Results for crystals that contain oxygen: minimum direct gap and effective electron mass

We ran WC calculations in GPAW for 6 crystals that contain oxygen, and the table gives their minimum direct gap and effective electron mass. These calculations start from structures that had already been relaxed with LDA. The mean atomic mass needs no calculation, since the formula already fixes it.

```
crystal	minimum direct gap (eV)	electron mass (mₑ)	mean atomic mass (u)
ZrTiGe2O6 (P4mm)	2.330	0.44	38.03
Si2CO6 (C2)	6.616	0.77	18.24
ZrTiGe2O6 (I4mm)	2.424	0.43	38.03
Li2SeO3 (Cc)	3.984	1.11	23.47
Li2TeO3 (Cc)	3.073	0.93	31.58
Si3GeO8 (C2)	5.025	0.64	23.74
```

Of all entries, Li2SeO3 has the largest effective electron mass (1.11 mₑ) and ZrTiGe2O6 (I4mm) the smallest effective electron mass (0.43 mₑ). The mean atomic mass and the effective electron mass tend to move in opposite directions: a higher mean atomic mass usually comes with a smaller effective electron mass.

Li2SeO3 and Si2CO6 go against this. The mean atomic mass is 23.47 u for Li2SeO3 and 18.24 u for Si2CO6, while the effective electron mass is 1.11 mₑ for Li2SeO3 and 0.77 mₑ for Si2CO6, so Li2SeO3 has the larger effective electron mass despite its higher mean atomic mass. For the 3 crystals that contain germanium, the mean effective electron mass is 0.50 mₑ. For all other crystals it is 0.94 mₑ. For Li2SeO3 and Si3GeO8 the mean atomic mass is almost the same, 23.47 u and 23.74 u, but the effective electron masses differ clearly, at 1.11 mₑ and 0.64 mₑ.